Films with (11-20) faces that contain oxygen: electron affinity, band gap, ionisation energy and surface energy

We report the electron affinity, band gap, ionisation energy and surface energy of 16 films with (11-20) faces that contain oxygen, calculated at the PBE level with CP2K.

| crystal | crystal structure | film | electron affinity (eV) | band gap (eV) | ionisation energy (eV) | surface energy (J/m²) |
|---|---|---|---|---|---|---|
| LaYO3(11-20) | P3m1 | 3.8 Å | 1.484 | 2.910 | 4.39 | 0.9 |
| LaAgO2(11-20) | R-3m | 7.7 Å | 1.930 | 2.403 | 4.33 | 0.7 |
| BaHgO2(11-20) | R-3m | 8.4 Å | 1.977 | 2.213 | 4.19 | 0.4 |
| CuScO2(11-20) | P6_3/mmc | 6.5 Å | 2.267 | 2.179 | 4.45 | 0.9 |
| SrHfCO(11-20) | R3m | 5.2 Å | 2.291 | 0.451 | 2.74 | 1.5 |
| YCuTeO(11-20) | P3m1 | 4.0 Å | 2.456 | 1.932 | 4.39 | 0.2 |
| CaTiTeO2(11-20) | P3m1 | 7.3 Å | 2.850 | 0.885 | 3.74 | 0.2 |
| MgScGaO4(11-20) | R3m | 6.7 Å | 2.864 | 3.090 | 5.95 | 1.1 |
| AlBiO3(11-20) | R3c | 10.8 Å | 3.603 | 2.130 | 5.73 | 1.1 |
| MnZnSO(11-20) | P3m1 | 7.3 Å | 3.796 | 0.897 | 4.69 | 0.4 |
| LaTiTaO6(11-20) | P312 | 5.3 Å | 3.891 | 3.103 | 6.99 | 0.8 |
| Al2CO(11-20) | R3m | 8.1 Å | 4.465 | 0.149 | 4.61 | 1.4 |
| In2CO(11-20) | P3m1 | 3.7 Å | 4.793 | 0.357 | 5.15 | 0.7 |
| InGaZnO4(11-20) | R3m | 8.4 Å | 4.832 | 1.301 | 6.13 | 1.0 |
| AlInCdO4(11-20) | R3m | 6.7 Å | 4.861 | 1.168 | 6.03 | 0.8 |
| ZnO(11-20) | wurtzite | 9.9 Å | 4.868 | 1.256 | 6.12 | 0.9 |

In general, electron affinity and ionisation energy rise together in this set. Compared with LaYO3(11-20), SrHfCO(11-20) has a larger electron affinity (2.291 eV versus 1.484 eV) and yet a lower ionisation energy (2.74 eV versus 4.39 eV). With 6.99 eV, the ionisation energy of LaTiTaO6(11-20) is the highest in the set. At the other end, SrHfCO(11-20) has 2.74 eV. Crystals that contain carbon (3 in total) have a mean ionisation energy of 4.17 eV, against 5.16 eV for the others.